## Crystals of space group Fdd2, calculated band gaps

The table lists the band gaps of 6 crystals of space group Fdd2, calculated with HSE06 in VASP. Before these calculations, each structure was relaxed with r2SCAN. The mean atomic mass is not calculated but follows from the formula.

| crystal | mean atomic mass (u) | band gap (eV) |
|---|---|---|
| Nb3AsP2 | 69.3 | 0.0 |
| NaBiTe2 | 121.8 | 1.3 |
| Ag2O3 | 52.7 | 1.7 |
| TiP2S6 | 33.6 | 2.4 |
| ZrP2S6 | 38.4 | 3.0 |
| HfP2S6 | 48.1 | 3.4 |

As a rule, the mean atomic mass is lower where the band gap is larger. The tendency fails for HfP2S6 compared with TiP2S6: band gap 3.4 eV against 2.4 eV, yet mean atomic mass 48.1 u against 33.6 u, so its mean atomic mass is higher despite its larger band gap. Crystals that contain sulfur (3 in the table) average 2.9 eV in band gap, the remaining ones 1.0 eV.